**Volume per atom, elastic constant C33 and elastic constant C12 of crystals that contain tin**

The volume per atom, elastic constant C33 and elastic constant C12 shown here for 12 crystals that contain tin are calculated values. MACE 0.3.16 was used, with MACE-MPA-0 as the method.

```
crystal             volume per atom (Å³)  C33 (GPa)  C12 (GPa)
YNbNi2Sn2 (R3m)                    19.78        185       75.4
Zn4SnO5 (R3m)                      13.49        180      108.8
BaSrSnPbO6 (P3m1)                  19.41        175        4.7
Zr2HfSnS8 (I-4)                    20.98        149       80.0
Cu3Ag3Sn2 (R-3m)                   17.06        125       85.6
NiCuAgSn (R3m)                     15.63        114       99.8
In2Au2SnSb (P-4m2)                 25.83         87       57.3
EuSnCl2O2 (P4mm)                   18.12         73       29.1
InAu2Sn2Pb (R3m)                   26.63         65       45.3
AuSn3 (I4/mmm)                     25.00         64       82.8
HfSn3Te8 (R-3m)                    34.77         38       15.8
SnSb7 (R3m)                        32.26         34       26.7
```

- The elastic constant C33 of YNbNi2Sn2, 185 GPa, is the highest value in the table. At the other end, 34 GPa is obtained for SnSb7.
- In general, the volume per atom is smaller where the elastic constant C33 is higher.
- This does not hold for every pair. YNbNi2Sn2 has a higher elastic constant C33 than NiCuAgSn (185 GPa against 114 GPa), but a larger volume per atom (19.78 Å³ against 15.63 Å³).
- Likewise, Zr2HfSnS8 is found to have a higher elastic constant C33 than EuSnCl2O2 (149 GPa and 73 GPa, respectively), yet a volume per atom that is larger (20.98 Å³ and 18.12 Å³).